All values below are calculated results, not measurements: band gap, formation energy, density and volume per atom of 12 crystals of space group P-3m1 that contain oxygen, obtained with PBE using GPAW 26.7.0.

| crystal | band gap (eV) | formation energy (eV/atom) | density (g/cm³) | volume per atom (Å³) |
|---|---|---|---|---|
| LaSc2AlO6 | 3.02 | −3.037 | 4.38 | 13.350 |
| NaCoO2 | 0.95 | −1.245 | 4.80 | 9.859 |
| Sc2GaInO6 | 2.03 | −2.461 | 4.91 | 12.526 |
| Ba2SrTi3O9 | 1.77 | −3.074 | 5.62 | 12.812 |
| Ba3SrNb2O9 | 2.94 | −2.896 | 5.70 | 16.097 |
| Ba2MnCrO6 | 0.00 | −2.271 | 5.72 | 13.867 |
| Ba2MnSnO6 | 1.65 | −2.111 | 5.72 | 15.798 |
| Sr3HfTi2O9 | 2.23 | −3.171 | 5.83 | 12.928 |
| LaYO3 | 4.02 | −3.426 | 6.03 | 15.188 |
| BaAg2O2 | 0.00 | −0.914 | 7.10 | 18.004 |
| HfSn2O6 | 1.39 | −2.048 | 8.44 | 11.189 |
| Au2PtSnO4 | 0.00 | −0.414 | 10.37 | 15.445 |

There is an inverse tendency between formation energy and band gap. Where the formation energy is higher, the band gap is mostly smaller. The tendency breaks for LaSc2AlO6 and Sr3HfTi2O9. Although the formation energy of LaSc2AlO6 (−3.037 eV/atom) is higher than that of Sr3HfTi2O9 (−3.171 eV/atom), the band gap of LaSc2AlO6 (3.02 eV) is larger than that of Sr3HfTi2O9 (2.23 eV).

Not all of these crystals are necessarily makeable. The calculations don't address that, and some exist only on paper.